### Computed mean nearest-neighbour distance and minimum direct gap for a set of films with (010) faces

The table holds mean nearest-neighbour distance and minimum direct gap for 16 films with (010) faces. The values come from HSE06 calculations run in the unnamed code.

```
crystal	crystal structure	film	mean nearest-neighbour distance (Å)	minimum direct gap (eV)
SrN6(010)	Fddd	5.7 Å	1.3676	5.3
Ga2O3(010)	Pbcn	5.0 Å	1.8689	2.9
Li2O(010)	Pnma	9.3 Å	1.8752	3.8
NbGaO4(010)	P2/c	16.7 Å	1.8899	4.5
HfO2(010)	Pnma	4.9 Å	2.0051	6.4
SrCa4O5(010)	C2/m	5.1 Å	2.2908	2.5
Ag2SiSe3(010)	Cmc2_1	10.8 Å	2.3612	2.2
Ag2GeTeS2(010)	Imm2	17.8 Å	2.3773	1.1
Mg2CdSeS2(010)	Cmc2_1	3.6 Å	2.3996	4.0
YS2(010)	C2/m	4.3 Å	2.4156	3.1
MgHgS2(010)	Cm	8.2 Å	2.4212	2.8
Mg2CdSe3(010)	Cc	6.3 Å	2.5314	3.2
Ga2In2Te5S(010)	Cm	8.3 Å	2.5549	2.1
Ag2SiTe3(010)	Cmc2_1	11.4 Å	2.5683	1.6
Sc2TeS2(010)	Immm	12.6 Å	2.5835	2.1
Sr2ZnBiP(010)	P2_1/m	8.9 Å	2.5979	1.3
```

- Minimum direct gap and mean nearest-neighbour distance tend to move in opposite directions in this table.
- The tendency fails for Mg2CdSe3(010) and Ag2SiSe3(010). Although Mg2CdSe3(010) has the larger minimum direct gap (3.2 eV against 2.2 eV), its mean nearest-neighbour distance is larger (2.5314 Å against 2.3612 Å).
- The largest mean nearest-neighbour distance in the table belongs to Sr2ZnBiP(010) (2.5979 Å), the smallest to SrN6(010) (1.3676 Å).